Calculated Poisson's ratio, elastic constant C33 and bulk modulus of crystals of three elements

Listed below are 11 crystals of three elements with their Poisson's ratio, elastic constant C33 and bulk modulus. The values were calculated in UPET at the PET-OMat-S level.

| crystal | Poisson's ratio | C33 (GPa) | bulk modulus (GPa) |
|---|---|---|---|
| Ta3NbC2 (P3m1) | 0.2956 | 435.3 | 226.5 |
| TiCrN2 (P4/mmm) | 0.2427 | 480.1 | 213.7 |
| TaNbCo4 (R-3m) | 0.2690 | 382.3 | 210.0 |
| MoSiC2 (P6_3mc) | 0.3429 | 415.1 | 199.0 |
| Zr2NiPt (P4/mmm) | 0.4502 | 155.3 | 145.2 |
| InNi2Cu (I4/mmm) | 0.3259 | 181.6 | 143.2 |
| TaAl2Co (I4/mmm) | 0.3807 | 167.2 | 138.8 |
| AlNiCu (P3m1) | 0.3273 | 278.4 | 133.5 |
| Ga3In4N7 (R3m) | 0.2822 | 284.1 | 132.6 |
| Ge5Te3Se2 (R-3m) | 0.2314 | 68.3 | 46.0 |
| Li5InP (P4/mmm) | 0.2627 | 26.6 | 25.4 |

- Where the elastic constant C33 was higher, the bulk modulus was usually higher too.
- Ga3In4N7 and Zr2NiPt went against this. With an elastic constant C33 of 284.1 GPa, Ga3In4N7 exceeded Zr2NiPt, at 155.3 GPa, yet the bulk modulus of Ga3In4N7 was 132.6 GPa and thus lower than the 145.2 GPa of Zr2NiPt.
- No crystal in the table had an elastic constant C33 above that of TiCrN2, which was 480.1 GPa, or below that of Li5InP, which was 26.6 GPa.